## Calculated values of gap between filled and empty levels and distance to the site's neighbours across phosphorus-doped crystals that contain oxygen

We compute the gap between filled and empty levels and distance to the site's neighbours of 10 phosphorus-doped crystals that contain oxygen with r2SCAN+D3(BJ)-ATM, using the unnamed plane-wave code, and collect the results in the table below.

| crystal | crystal structure | defect | gap between filled and empty levels (eV) | mean distance to neighbours (Å) |
|---|---|---|---|---|
| Ba3SnO | Pm-3m | P-doped, cell of 35 atoms | 0.000 | 3.802 |
| MgO | I4/mmm | P-doped, +0.8% biaxial strain in the (001) plane, cell of 54 atoms | 0.000 | 2.319 |
| GeO2 | Pbcn | P-doped, cell of 24 atoms | 0.000 | 2.044 |
| Ba2LaSbO6 | R-3 | P-doped, cell of 40 atoms | 0.781 | 2.362 |
| LiTaO3 | R3c | P-doped, cell of 40 atoms | 1.185 | 2.416 |
| Sn2O3 | – | P-doped, sheet, cell of 30 atoms | 0.000 | 1.760 |
| TiO2 | Pnma | P-doped, cell of 24 atoms | 0.260 | 2.395 |
| Y2O3 | Ia-3 | P-doped, cell of 40 atoms | 1.243 | 2.565 |
| ZnGeO3 | R3c | P-doped, cell of 40 atoms | 1.153 | 2.188 |
| Ca3SiO | Imma | P-doped, cell of 40 atoms | 0.000 | 3.325 |

In this set, the distance to the site's neighbours does not follow the gap between filled and empty levels in any evident way.